### Volume per atom and density of states near the Fermi level of crystals of four elements

The following table gives calculated volume per atom and density of states near the Fermi level for 14 crystals of four elements. The calculations used PBEsol and were carried out with GPAW. Mean atomic masses are derived from the formulas and do not depend on the calculations.

| crystal | mean atomic mass (u) | volume per atom (Å³) | DOS within 0.2 eV of the Fermi level (states/eV per atom) |
|---|---|---|---|
| LaLuGa2S6 (P4/mmm) | 64.57 | 20.276 | 0.244 |
| ZrTi2MoC4 (C2/m) | 41.37 | 10.593 | 0.337 |
| MnGaNiPt (F-43m) | 94.61 | 13.248 | 0.618 |
| Sr2RuSnO6 (I4/m) | 49.10 | 12.608 | 0.496 |
| Ba2NbVO6 (P4/mmm) | 51.45 | 12.933 | 0.286 |
| ZrTiVN (P-6m2) | 51.01 | 13.944 | 1.146 |
| Co2Pd2Si3Ge (Pm) | 60.95 | 13.280 | 0.317 |
| Al4NiCuIr2 (Cmmm) | 76.83 | 12.898 | 0.307 |
| Ba6In2NF (Fm-3m) | 108.66 | 33.336 | 0.914 |
| CsTiICl2 (P4/mmm) | 75.72 | 29.224 | 0.751 |
| TiInAgPd (F-43m) | 94.24 | 16.632 | 0.595 |
| GaAuTeSe (P4mm) | 118.32 | 21.795 | 0.362 |
| LaLuBiAs (R3m) | 149.45 | 28.380 | 0.190 |
| CaHfNi4Si4 (C2/m) | 56.57 | 14.027 | 0.616 |

The volume per atom ranges from 10.593 Å³ for ZrTi2MoC4 to 33.336 Å³ for Ba6In2NF. The volume per atom and the mean atomic mass broadly increase together: where the volume per atom is larger, the mean atomic mass is usually higher. The tendency does not hold for LaLuGa2S6 and MnGaNiPt. Although the volume per atom of LaLuGa2S6 is larger (20.276 Å³ compared with 13.248 Å³), its mean atomic mass, 64.57 u, is lower than that of MnGaNiPt, 94.61 u. A second departure from the tendency appears in the comparison of ZrTiVN with Al4NiCuIr2. Here ZrTiVN has the larger volume per atom (13.944 Å³ versus 12.898 Å³), whereas its mean atomic mass, 51.01 u, is lower than the 76.83 u computed for Al4NiCuIr2.